## Table of Fermi velocity and density of states near the Fermi level for crystals of three elements

Calculated values (WC, FLEUR MaX-R8.1) of the Fermi velocity and density of states near the Fermi level for 10 crystals of three elements follow. Relaxation of the structures was done first, with PBE. The formula alone determines the mean atomic mass given in the table.

| crystal | structure | mean Fermi velocity (×10⁵ m/s) | mean atomic mass (u) | DOS within 0.2 eV of the Fermi level (states/eV per atom) |
|---|---|---|---|---|
| Ti2NCl | P-6m2 | 2.638 | 36 | 0.504 |
| TiIrSi2 | P4/mmm | 4.175 | 74 | 0.537 |
| MnNiSb | half-Heusler | 7.768 | 78 | 0.256 |
| Sr2LuIn | Heusler | 3.673 | 116 | 0.558 |
| Ti2IN | P-6m2 | 2.213 | 59 | 0.813 |
| Zr2HfIn | Heusler | 2.304 | 119 | 1.446 |
| Al2CuAg | Cm | 9.348 | 56 | 0.335 |
| Zn2PbSb | Pm | 9.362 | 115 | 0.404 |
| ScTa2V | Pmm2 | 2.997 | 114 | 1.144 |
| FeNiPt | P3m1 | 3.953 | 103 | 0.894 |

Crystals with a higher density of states near the Fermi level mostly have a lower Fermi velocity. An exception: FeNiPt, with density of states near the Fermi level 0.894 states/eV per atom, has a Fermi velocity of 3.953 ×10⁵ m/s, while Ti2NCl, with density of states near the Fermi level 0.504 states/eV per atom, has 2.638 ×10⁵ m/s. So FeNiPt has the higher density of states near the Fermi level, but its Fermi velocity is higher. Zn2PbSb and MnNiSb also break the trend. Zn2PbSb has the higher density of states near the Fermi level, 0.404 states/eV per atom against 0.256 states/eV per atom, yet its Fermi velocity is higher than that of MnNiSb, 9.362 ×10⁵ m/s against 7.768 ×10⁵ m/s.